Numerical experiment: maximum atomic spin moments of crystals that contain manganese

PBE calculations in CP2K supplied the maximum atomic spin moments of the 11 crystals that contain manganese in the following table. Before these calculations, all structures were relaxed with PBEsol. The mean atomic mass is not a calculated result. It follows directly from the chemical formula.

```
crystal,max. spin moment of an atom (μB),mean atomic mass (u)
CaMn4O8 (R-3m),2.5,29.8
Mn5O8 (C2/m),4.3,31.0
MnWO4 (P2/c),4.9,50.5
Mn3GaN (Pm-3m),1.1,49.7
MnFeNi9Pt (P3m1),3.6,69.5
MnSi (P2_13),1.1,41.5
NbVMn2O6 (R3),4.7,35.0
MnCu2SnSe4 (I-42m),4.6,77.1
MnCoB2 (Pmc2_1),1.8,33.9
Mn3NiF8 (P-42m),4.8,31.3
ScMn2InO6 (P-3m1),3.8,36.6
```

Whether the maximum atomic spin moment is high or low tells little about the mean atomic mass of these crystals.